**Calculated bulk modulus and volume per atom of crystals that contain oxygen**

This table gives bulk modulus and volume per atom for 19 crystals that contain oxygen. None of these values are measured. They come from SevenNet-0 calculations carried out in SevenNet.

```
crystal            structure  bulk modulus (GPa)  volume per atom (Å³)
Ca8Bi3SbO2              Amm2               42.10                 26.87
Ba4CdO5               I4/mmm               54.43                 20.59
HfSnSO2               P4/mmm              129.22                 17.14
La2HfPbO6                R-3               83.23                 16.50
Ag6SbAsO8                P23               70.40                 15.58
SiGeSnO6                  P1               28.81                 15.27
Ca4OF6              P4_2/nmc               74.45                 14.93
NbSb3O10                  Cm               97.83                 14.47
HfSnO3      cubic perovskite              170.91                 14.23
La2ScInO6             P2_1/c              140.76                 14.01
MgHgO2                  R-3m               97.96                 13.93
Hf2TiVO8                  Cm              153.13                 13.52
LuGaO3                  C2/m              132.48                 13.17
Mg3SO2                 P-3m1               95.36                 12.20
In2Os2O7               Fd-3m              178.05                 11.92
TaNbRuO6                C2/m              220.40                 11.78
GeSnO4                  Pmmm              189.83                 11.24
ZrNb2O6                 Immm              203.96                 10.86
MgZnGeO4                Imma              164.33                 10.58
```

Crystals with a larger volume per atom mostly have a lower bulk modulus, though this is a tendency and not a strict rule. HfSnO3 and Mg3SO2 go against this trend. HfSnO3 has the larger volume per atom of the two (14.23 Å³ against 12.20 Å³), yet its bulk modulus (170.91 GPa) is higher than that of Mg3SO2 (95.36 GPa). The mean volume per atom is 18.97 Å³ for the 3 crystals that contain antimony and 13.87 Å³ for all others.